Calculations with PBE+D3(BJ) in GPAW gave the density of states near the Fermi level and formation energy of 6 crystals that contain indium, which are collected in the table. The mean atomic mass in the table is not a result of the calculations. It follows directly from the chemical formula.

| crystal | DOS within 0.2 eV of the Fermi level (states/eV per atom) | mean atomic mass (u) | formation energy (eV/atom) |
|---|---|---|---|
| VInSe2S2 (Cm) | 0.263 | 65 | −0.503 |
| InHgO2 (P4mm) | 0.350 | 87 | −0.559 |
| InAuSbCl (Pmn2_1) | 0.373 | 117 | −0.224 |
| In4Au3Sn (P4mm) | 0.424 | 146 | −0.098 |
| In2SbBr (P-6m2) | 0.436 | 108 | −0.138 |
| InAuSn (I4mm) | 0.481 | 144 | −0.092 |

In general, the formation energy is higher where the density of states near the Fermi level is higher. An exception is found in InHgO2 and VInSe2S2: the density of states near the Fermi level of InHgO2 is higher (0.350 states/eV per atom against 0.263 states/eV per atom), but its formation energy of −0.559 eV/atom is lower than the −0.503 eV/atom of VInSe2S2. Of the crystals listed, 3 contain gold. Their mean formation energy is −0.138 eV/atom, while that of the others is −0.400 eV/atom.